This table records the volume per atom and density calculated for 11 crystals with the rock-salt structure. ABINIT 10.8.3 was used with PBE throughout. The mean atomic mass in the table was not a result of the calculations but followed from the formula.

```json
[
  {"crystal": "RbCl", "volume per atom (Å³)": 37.58, "mean atomic mass (u)": 60, "density (g/cm³)": 2.7},
  {"crystal": "PdBi", "volume per atom (Å³)": 23.51, "mean atomic mass (u)": 158, "density (g/cm³)": 11.1},
  {"crystal": "TlCl", "volume per atom (Å³)": 34.71, "mean atomic mass (u)": 120, "density (g/cm³)": 5.7},
  {"crystal": "HoN", "volume per atom (Å³)": 14.95, "mean atomic mass (u)": 89, "density (g/cm³)": 9.9},
  {"crystal": "EuS", "volume per atom (Å³)": 22.12, "mean atomic mass (u)": 92, "density (g/cm³)": 6.9},
  {"crystal": "NiO", "volume per atom (Å³)": 9.38, "mean atomic mass (u)": 37, "density (g/cm³)": 6.6},
  {"crystal": "ZrB", "volume per atom (Å³)": 14.74, "mean atomic mass (u)": 51, "density (g/cm³)": 5.7},
  {"crystal": "PbS", "volume per atom (Å³)": 27.15, "mean atomic mass (u)": 120, "density (g/cm³)": 7.3},
  {"crystal": "PbTe", "volume per atom (Å³)": 35.46, "mean atomic mass (u)": 167, "density (g/cm³)": 7.8},
  {"crystal": "SrO", "volume per atom (Å³)": 17.50, "mean atomic mass (u)": 52, "density (g/cm³)": 4.9},
  {"crystal": "PbSe", "volume per atom (Å³)": 30.05, "mean atomic mass (u)": 143, "density (g/cm³)": 7.9}
]
```

No crystal in the table had a volume per atom above that of RbCl, which was 37.58 Å³, or below that of NiO, which was 9.38 Å³. Crystals with a larger volume per atom mostly had a higher mean atomic mass as well. RbCl and PdBi went against this. With a volume per atom of 37.58 Å³, RbCl exceeded PdBi, at 23.51 Å³, yet the mean atomic mass of RbCl was 60 u and thus lower than the 158 u of PdBi. The volume per atom increased at every step down the group in the series PbS 27.15 Å³, PbSe 30.05 Å³, PbTe 35.46 Å³.

Volumes from PBE are usually slightly larger than measured ones, which makes the densities slightly too low.